The table below lists the net spin moment per atom and density of states near the Fermi level of 6 crystals of space group R-3. All values were calculated with AM05 in VASP 6.6.1. Before these calculations, the crystal structures had been relaxed with PBEsol.

| crystal | net moment per atom (μB) | DOS within 0.2 eV of the Fermi level (states/eV per atom) |
|---|---|---|
| Ba2SrRuS6 | 0.26 | 1.015 |
| Ba2SrRuSe6 | 0.21 | 0.874 |
| CaY2CrO6 | 0.20 | 0.563 |
| Ba2SrRuO6 | 0.20 | 0.569 |
| Cr2Te3 | 0.02 | 0.351 |
| Cr2Se3 | 0.00 | 0.168 |

Of all the crystals in the table, Ba2SrRuS6 has the largest net spin moment per atom, at 0.26 μB, and Cr2Se3 has the smallest net spin moment per atom, at 0.00 μB. There is a tendency in the table: where the net spin moment per atom is larger, the density of states near the Fermi level is usually higher as well. It is a tendency, not a strict law, so some crystals may not follow it.